Overview of the mean nearest-neighbour distance, surface energy and work function of films with (010) faces

Using the unnamed code with r2SCAN, I obtained the mean nearest-neighbour distance, surface energy and work function of 14 films with (010) faces, listed in the table below.

| crystal | crystal structure | film | mean nearest-neighbour distance (Å) | surface energy (J/m²) | work function (eV) |
|---|---|---|---|---|---|
| AuSn4(010) | Ccce | 5.9 Å | 2.829 | 0.4 | 3.8 |
| TiW(010) | Cmmm | 9.0 Å | 2.666 | 2.6 | 4.7 |
| TiSi(010) | Cmmm | 4.1 Å | 2.614 | 1.1 | 3.6 |
| PtRu2(010) | Immm | 9.6 Å | 2.613 | 3.0 | 5.0 |
| WSiGe(010) | Pmmn | 16.1 Å | 2.596 | 2.1 | 4.5 |
| Ni3Sn3Bi(010) | Cm | 6.1 Å | 2.556 | 1.0 | 4.4 |
| MoAs2(010) | C2/m | 6.6 Å | 2.546 | 1.5 | 4.6 |
| ZrTiSi2(010) | Pmn2_1 | 6.8 Å | 2.491 | 2.5 | 2.6 |
| IrSnSe(010) | P2_1/c | 9.5 Å | 2.477 | 1.2 | 4.6 |
| Fe6Co5Ni(010) | Cmmm | 11.9 Å | 2.414 | 2.6 | 4.9 |
| Ta2WCN2(010) | Amm2 | 4.4 Å | 2.111 | 3.6 | 4.1 |
| ScNb2VB4(010) | Amm2 | 8.3 Å | 2.042 | 3.3 | 3.8 |
| Lu2AlGaB8(010) | Amm2 | 13.8 Å | 1.960 | 2.9 | 4.2 |
| Nb2Cu3O8(010) | P-1 | 9.6 Å | 1.859 | 2.4 | 3.4 |

I could not identify a clear trend linking the work functions to the mean nearest-neighbour distances in this set. I find a mean work function of 3.6 eV for the 3 crystals that contain silicon, and 4.3 eV for the rest. The smallest work function in this set is that of ZrTiSi2(010) (2.6 eV), and the largest is that of PtRu2(010) (5.0 eV).